# Calculated density of states near the Fermi level and distance to the site's neighbours of point defects in crystals that contain palladium

The table below listed the density of states near the Fermi level and distance to the site's neighbours of 9 point defects in crystals that contain palladium, all calculated with PBE in CP2K 2026.2.

\begin{tabular}{lrrrr}
\hline
crystal & crystal structure & defect & DOS within 0.4 eV of the Fermi level (states/eV per atom) & mean distance to neighbours (Å) \\
\hline
Ga3Pd7 & C2/m & 14.3\% In & 0.39 & 2.93 \\
TiAlPdAs & Pmn2\_1 & 25\% Zn & 0.73 & 2.87 \\
PdPtSi2 & Pmc2\_1 & 12.5\% Sn, +2.4\% biaxial strain in the (010) plane & 0.28 & 2.79 \\
NiPdSiGe & Pmm2 & 12.5\% Sn & 0.30 & 2.74 \\
Al2AgPd & Heusler & 25\% Si & 0.27 & 2.74 \\
La2Pd3IrGe4 & P4mm & 12.5\% Zn & 0.64 & 2.58 \\
CaPd2Ge2 & I4/mmm & 25\% Ga & 0.52 & 2.55 \\
LaPd2Ge2 & Fmmm & 10\% Al, +1.6\% biaxial strain in the (110) plane & 0.61 & 2.53 \\
PdPt3Si4 & Amm2 & 16.7\% Co & 0.16 & 2.41 \\
\hline
\end{tabular}

The density of states near the Fermi level was highest for TiAlPdAs with 25% Zn and lowest for PdPt3Si4 with 16.7% Co, with values of 0.73 states/eV per atom and 0.16 states/eV per atom. Knowing the distance to the site's neighbours of a crystal in this set did not tell us much about its density of states near the Fermi level.